# Table of work function and density of states near the Fermi level for films that contain titanium

This table holds calculated values of the work function and density of states near the Fermi level for 9 films that contain titanium. All calculations used PBEsol and were run in GPAW. We did not relax the structures with the same method: that step was done with r2SCAN.

| crystal | crystal structure | film | work function (eV) | DOS within 0.2 eV of the Fermi level (states/eV per atom) |
|---|---|---|---|---|
| ZrTi2(11-20) | P-6m2 | 9.4 Å | 4.23 | 1.6 |
| Hf2TiC3(001) | I4/mmm | 13.5 Å | 4.13 | 0.2 |
| TiTaSi4(110) | F222 | 8.3 Å | 4.25 | 0.6 |
| TiAu4(100) | I4/m | 12.9 Å | 4.97 | 0.5 |
| Ti6NO2(11-20) | P-31m | 10.2 Å | 3.35 | 1.1 |
| TiNbGe4(110) | F222 | 8.6 Å | 4.13 | 0.7 |
| Ti3Sn(0001) | P6_3/mmc | 7.0 Å | 4.28 | 1.9 |
| TiMoC2(10-10) | R-3m | 3.5 Å | 3.97 | 0.6 |
| HfTiSiGe(010) | P2_1/m | 3.7 Å | 4.15 | 1.1 |

In this table, the work function and the density of states near the Fermi level show no clear relation.